The table below lists the maximum atomic spin moment and defect formation energy of 7 point defects in crystals that contain nitrogen, calculated with HSE06 in the unnamed code.

```
crystal,crystal structure,defect,max. spin moment of an atom (μB),defect formation energy (eV)
HC2N3,Cmc2_1,"H vacancy, cell of 47 atoms",0.510,2.42
ZnN6,C2,"N vacancy (site 6 of 8), cell of 41 atoms",0.203,0.32
PdN2O6,–,"N vacancy, sheet, cell of 35 atoms",0.330,2.10
Y2CN2O2,P6_3/mmc,"C vacancy, cell of 41 atoms",0.399,3.64
SrN6,Fddd,"N vacancy (2-fold site), cell of 55 atoms",0.181,0.48
SiGe4SnN8,I-4,"N vacancy (next to 2 Ge and 1 Si), cell of 27 atoms",0.115,3.48
LiH3C3N3ClO3,R3m,"H vacancy, cell of 27 atoms",0.457,3.11
```

The defect formation energy does not follow the maximum atomic spin moment in any obvious pattern here. The maximum atomic spin moment ranges from 0.115 μB for the N vacancy in SiGe4SnN8 to 0.510 μB for the H vacancy in HC2N3. Taking the 3 crystals that contain carbon on their own, their maximum atomic spin moment averages 0.455 μB, against 0.207 μB for the rest.

The defects are neutral, and their energies are for atoms exchanged with the pure elements.